## Calculated elastic constant C44, elastic constant C13 and Debye temperature, crystals that contain hafnium

The elastic constant C44, elastic constant C13 and Debye temperature given here for 12 crystals that contain hafnium came from PET-OMAD-S calculations run in UPET 0.3.1.

| crystal | structure | C44 (GPa) | C13 (GPa) | elastic Debye temperature (K) |
|---|---|---|---|---|
| HfTiTaN3 | P-3m1 | 193.8 | 225.23 | 513.08 |
| ZrHf2C2N | P-3m1 | 183.4 | 140.92 | 549.84 |
| HfH2 | I4/mmm | 38.0 | 133.52 | 267.22 |
| HfNbSiC | R3m | 43.7 | 127.30 | 347.55 |
| Hf3Sn3N8 | R-3m | 62.3 | 111.83 | 432.36 |
| Hf2SiC | R-3m | 81.8 | 111.10 | 358.23 |
| Hf2Si2SeS | P4mm | 84.0 | 83.45 | 392.09 |
| HfBeSi | P6_3/mmc | 134.2 | 75.00 | 515.66 |
| Hf5Al2C3 | R-3m | 96.9 | 74.24 | 399.87 |
| HfGeS | P4/nmm | 68.1 | 72.91 | 367.23 |
| LiHfGa | P-6m2 | 48.7 | 64.32 | 313.85 |
| Ba2HfSe4 | I4/mmm | 16.6 | 26.52 | 214.62 |

Of all entries, ZrHf2C2N had the highest Debye temperature, at 549.84 K, and Ba2HfSe4 the lowest, at 214.62 K. In most pairs of crystals, the one with the higher elastic constant C44 also had the higher Debye temperature. Not every pair followed it. Hf2SiC had a higher elastic constant C44 than Hf3Sn3N8 (81.8 GPa against 62.3 GPa), but a Debye temperature of 358.23 K, which was lower than the 432.36 K of Hf3Sn3N8. Some of the crystals listed here exist only on paper. The calculations did not establish whether each of them can be made.